Table of bulk modulus, lattice parameter c and Young's modulus for crystals of space group P-4m2

The table below lists the bulk modulus, lattice parameter c and Young's modulus of 8 crystals of space group P-4m2, all calculated with revPBE in SIESTA 5.4.2.

```
crystal,bulk modulus (GPa),c (Å),Young's modulus (GPa)
InBN2,191.77,4.7237,264.65
InAlN2,141.32,4.7878,183.97
ScInN2,121.89,4.9525,116.95
Al2PN,110.11,4.9556,158.14
GaBP2,100.28,5.2334,185.38
Ge3C,81.35,5.3720,139.11
InBP2,86.48,5.6369,133.84
SiGe3,62.59,5.7682,120.93
```

- Crystals with a higher bulk modulus mostly show a smaller lattice parameter c, although not every pair need follow this.
- The trend does not hold for InBP2 and Ge3C. Although the bulk modulus of InBP2 is higher (86.48 GPa versus 81.35 GPa), its lattice parameter c (5.6369 Å) is larger than that of Ge3C (5.3720 Å).
- Of the crystals listed, 4 contain nitrogen. Their bulk modulus averages 141.27 GPa, against 82.67 GPa for the remaining ones.